The following values of the surface energy, ionisation energy and mean nearest-neighbour distance refer to 14 films that contain sulfur and were obtained from LDA calculations performed with CP2K 2026.2.

```
crystal          crystal structure   film  surface energy (J/m²)  ionisation energy (eV)  mean nearest-neighbour distance (Å)
CdZnS2(11-20)                  R3m  5.9 Å                  0.542                    6.18                               2.3303
Cd2HgTe2S(010)                Imm2  8.9 Å                  0.309                    5.27                               2.6243
Hg2TeS(11-20)                  R3m  4.4 Å                  0.204                    5.35                               2.5299
Pb2SeS(11-20)                  R3m  8.4 Å                  0.439                    4.79                               2.7202
BiSbTe2S(010)                   Pm  6.3 Å                  0.524                    4.98                               2.7143
Zn3Hg2SeS4(010)               Imm2  7.9 Å                  0.480                    5.38                               2.3224
NaBiS2(11-20)                 R-3m  6.0 Å                  0.823                    4.63                               2.7413
Pb4SeS3(10-10)                R-3m  3.6 Å                  0.594                    4.76                               2.6224
Al2S3(0001)                   R-3c  5.4 Å                  0.648                    6.01                               2.2199
CdPbSeS(11-20)                 R3m  6.0 Å                  0.471                    5.12                               2.5275
ZnS(10-10)                  P6_3mc  7.7 Å                  1.024                    5.04                               2.1970
SnPbTeS(11-20)                 R3m  6.5 Å                  0.503                    4.62                               2.6881
SnS(010)                      Pnma  6.0 Å                  0.598                    5.18                               2.4599
Cd2SeS(11-20)                 P3m1  4.2 Å                  0.395                    6.13                               2.4697
```

With 6.18 eV, CdZnS2(11-20) shows the highest ionisation energy of the set, while SnPbTeS(11-20), with 4.62 eV, shows the lowest. The mean nearest-neighbour distance and the ionisation energy tend to move in opposite directions: where the mean nearest-neighbour distance is larger, the ionisation energy is mostly lower. An exception is Cd2SeS(11-20) compared with ZnS(10-10): its mean nearest-neighbour distance is larger, 2.4697 Å against 2.1970 Å, yet its ionisation energy, 6.13 eV, is higher than the 5.04 eV of ZnS(10-10).